**Comparing films that contain copper by electron affinity, ionisation energy and minimum direct gap**

Using GPAW and LDA, we calculated the electron affinity, ionisation energy and minimum direct gap for 7 films that contain copper, and the table shows the results. The atomic positions and cell shapes come from an earlier relaxation with PBEsol.

| crystal | crystal structure | film | electron affinity (eV) | ionisation energy (eV) | minimum direct gap (eV) |
|---|---|---|---|---|---|
| GaCuSe2(110) | I-42d | 4.0 Å | 3.775 | 5.6 | 1.880 |
| LiCuBr2(100) | Pmn2_1 | 8.0 Å | 3.027 | 4.8 | 1.727 |
| AlCuSe2(110) | I-42d | 7.9 Å | 4.245 | 5.6 | 1.582 |
| CuInS2(110) | I-42d | 5.8 Å | 4.395 | 5.3 | 0.894 |
| GaCuS2(11-20) | P3m1 | 5.6 Å | 4.682 | 5.6 | 0.886 |
| Cu2O(111) | Pn-3m | 7.3 Å | 4.209 | 4.8 | 0.608 |
| MgCu2O3(100) | Pmmn | 4.0 Å | 5.373 | 5.6 | 0.210 |

Here electron affinity and minimum direct gap pull in opposite directions. Where the electron affinity is larger, the minimum direct gap is usually smaller. CuInS2(110) and Cu2O(111) go against this trend. CuInS2(110) has the larger electron affinity (4.395 eV against 4.209 eV), yet its minimum direct gap is larger, at 0.894 eV against 0.608 eV. Take AlCuSe2(110) and Cu2O(111). Their electron affinities are almost equal, at 4.245 eV and 4.209 eV, while their minimum direct gaps, at 1.582 eV and 0.608 eV, are clearly different. No crystal in the table exceeds the electron affinity of MgCu2O3(100), at 5.373 eV, and none falls below that of LiCuBr2(100), at 3.027 eV.